Calculations with revPBE in Quantum ESPRESSO provide the minimum direct gaps of 11 crystals of four elements, which are set out in the table below. The geometries were not relaxed anew here, but taken from an earlier relaxation with r2SCAN. The mean atomic mass requires no calculation, since it is fixed by the chemical formula alone.

| crystal | structure | minimum direct gap (eV) | mean atomic mass (u) |
|---|---|---|---|
| Zn3Cd3TeS5 | P3m1 | 0.4 | 68.44 |
| ZnIn4CdO8 | F-43m | 1.3 | 54.65 |
| NaLaSn2O6 | Fm-3m | 1.7 | 49.53 |
| NaLaTi2O6 | Fm-3m | 1.9 | 35.36 |
| NaLaHf2O6 | Fm-3m | 2.6 | 61.49 |
| Ba2BiSbO6 | Fm-3m | 3.0 | 70.14 |
| Tl2CdSe2O6 | R-3m | 3.2 | 70.46 |
| NaLaZr2O6 | Amm2 | 3.7 | 44.03 |
| BaSrHf2O6 | P4/mmm | 4.1 | 67.79 |
| NaLaHf2O6 | Amm2 | 4.1 | 61.49 |
| K2CdSe2O6 | R-3m | 4.2 | 40.41 |

No clear relation between the mean atomic mass and the minimum direct gap emerges from these results. The 3 crystals that contain hafnium have a mean minimum direct gap of 3.6 eV, while the remaining ones have a mean of 2.4 eV. Zn3Cd3TeS5 and BaSrHf2O6 have nearly the same mean atomic mass, 68.44 u and 67.79 u, yet their values of minimum direct gap differ clearly, at 0.4 eV and 4.1 eV. Of all the crystals listed, K2CdSe2O6 shows the largest minimum direct gap (4.2 eV), while the smallest minimum direct gap belongs to Zn3Cd3TeS5 (0.4 eV).